## Transverse speed of sound and density across a set of crystals of space group Pm-3m

Using CP2K 2026.2 with optB88-vdW, I calculated the transverse speed of sound and density of 13 crystals of space group Pm-3m, as listed below.

```json
[
  {"crystal": "Rb4I3Br", "transverse speed of sound (km/s)": 1.3, "density (g/cm³)": 3.50},
  {"crystal": "Rb4IBr3", "transverse speed of sound (km/s)": 1.4, "density (g/cm³)": 3.40},
  {"crystal": "Cs3RbH4", "transverse speed of sound (km/s)": 1.6, "density (g/cm³)": 3.29},
  {"crystal": "CsRb3H4", "transverse speed of sound (km/s)": 1.8, "density (g/cm³)": 2.91},
  {"crystal": "SnPb3Te4", "transverse speed of sound (km/s)": 1.8, "density (g/cm³)": 7.24},
  {"crystal": "CdPb3Se4", "transverse speed of sound (km/s)": 1.8, "density (g/cm³)": 7.41},
  {"crystal": "Cd3PbSe4", "transverse speed of sound (km/s)": 2.0, "density (g/cm³)": 6.94},
  {"crystal": "La4PTe3", "transverse speed of sound (km/s)": 2.1, "density (g/cm³)": 6.11},
  {"crystal": "LaSc3As4", "transverse speed of sound (km/s)": 3.1, "density (g/cm³)": 5.08},
  {"crystal": "Na4ClF3", "transverse speed of sound (km/s)": 3.2, "density (g/cm³)": 2.44},
  {"crystal": "LaB6", "transverse speed of sound (km/s)": 5.2, "density (g/cm³)": 4.70},
  {"crystal": "BaB6", "transverse speed of sound (km/s)": 5.5, "density (g/cm³)": 4.28},
  {"crystal": "SrB6", "transverse speed of sound (km/s)": 5.7, "density (g/cm³)": 3.46}
]
```

- The transverse speed of sound did not follow the density in any clear way here.
- In terms of density, CdPb3Se4 was at the top with 7.41 g/cm³ and Na4ClF3 at the bottom with 2.44 g/cm³.
- I split the table into the 3 crystals that contain lead and the remainder. The mean density was 7.20 g/cm³ for the first group and 3.92 g/cm³ for the second.
- Rb4I3Br and SrB6 had nearly the same density (3.50 g/cm³ and 3.46 g/cm³) but clearly different transverse speed of sound: 1.3 km/s against 5.7 km/s.